**A survey of densities of states near the Fermi level in crystals of space group P6_3/mmc**

Listed below are 9 crystals of space group P6_3/mmc together with their densities of states near the Fermi level, as calculated with PBEsol in GPAW 26.7.0. Before these calculations, all structures were relaxed with r2SCAN. The mean atomic mass is not a result of the calculations. It follows directly from the chemical formula.

```json
[
  {"crystal": "Sn", "DOS within 0.2 eV of the Fermi level (states/eV per atom)": 0.0, "mean atomic mass (u)": 118.71},
  {"crystal": "SrCuSb", "DOS within 0.2 eV of the Fermi level (states/eV per atom)": 0.1, "mean atomic mass (u)": 90.98},
  {"crystal": "Mg2PtSn", "DOS within 0.2 eV of the Fermi level (states/eV per atom)": 0.2, "mean atomic mass (u)": 90.60},
  {"crystal": "ReC2", "DOS within 0.2 eV of the Fermi level (states/eV per atom)": 0.4, "mean atomic mass (u)": 70.08},
  {"crystal": "Nb2AlC", "DOS within 0.2 eV of the Fermi level (states/eV per atom)": 0.4, "mean atomic mass (u)": 56.20},
  {"crystal": "Sc2BiP", "DOS within 0.2 eV of the Fermi level (states/eV per atom)": 0.5, "mean atomic mass (u)": 82.47},
  {"crystal": "V2AsC", "DOS within 0.2 eV of the Fermi level (states/eV per atom)": 0.6, "mean atomic mass (u)": 47.20},
  {"crystal": "Ti3Sn", "DOS within 0.2 eV of the Fermi level (states/eV per atom)": 1.1, "mean atomic mass (u)": 65.58},
  {"crystal": "Mn3Ge", "DOS within 0.2 eV of the Fermi level (states/eV per atom)": 1.3, "mean atomic mass (u)": 59.36}
]
```

There is a general tendency for the mean atomic mass to be lower where the density of states near the Fermi level is higher. A counterexample is provided by Ti3Sn and Nb2AlC. With a density of states near the Fermi level of 1.1 states/eV per atom, Ti3Sn lies above Nb2AlC at 0.4 states/eV per atom, but its mean atomic mass, at 65.58 u, is higher than the 56.20 u found for Nb2AlC. The density of states near the Fermi level spans a range from 0.0 states/eV per atom for Sn to 1.3 states/eV per atom for Mn3Ge.